The table lists the effective electron mass and effective hole mass of 10 crystals that contain sulfur, which we calculate with PBEsol in GPAW. A relaxation with PBE precedes these calculations and fixes the structures.

| crystal | electron mass (mₑ) | hole mass (mₑ) |
|---|---|---|
| In2TeS (Cm) | 0.3 | 0.83 |
| MgZn2HgS4 (P3m1) | 0.1 | 0.42 |
| Zn4TeSeS2 (P1) | 0.1 | 0.24 |
| Li2Cu2SnS4 (I-42m) | 0.1 | 0.23 |
| Ru2Sb2TeS (P2_1) | 0.6 | 0.80 |
| Zn4TeSe2S (Ama2) | 0.1 | 0.22 |
| LiNbS3 (R3c) | 0.6 | 0.76 |
| MgZn2Cd3S6 (P3m1) | 0.1 | 0.40 |
| Sr2PtSO6 (I4/m) | 1.3 | 1.74 |
| Zn3CdSe2S2 (Pm) | 0.1 | 0.25 |

Among the crystals, Sr2PtSO6 reaches the largest effective hole mass with 1.74 mₑ, while Zn4TeSe2S shows the smallest effective hole mass with 0.22 mₑ. In most cases a larger effective hole mass comes with a larger effective electron mass. A comparison of In2TeS and LiNbS3 runs against this tendency. In2TeS has the larger effective hole mass of the two (0.83 mₑ against 0.76 mₑ), while its effective electron mass (0.3 mₑ) is smaller than that of LiNbS3 (0.6 mₑ). The mean effective hole mass is 0.31 mₑ among the 5 crystals that contain zinc and 0.87 mₑ among the others. These results say nothing about whether all the crystals can be made. Some of them have never left the page.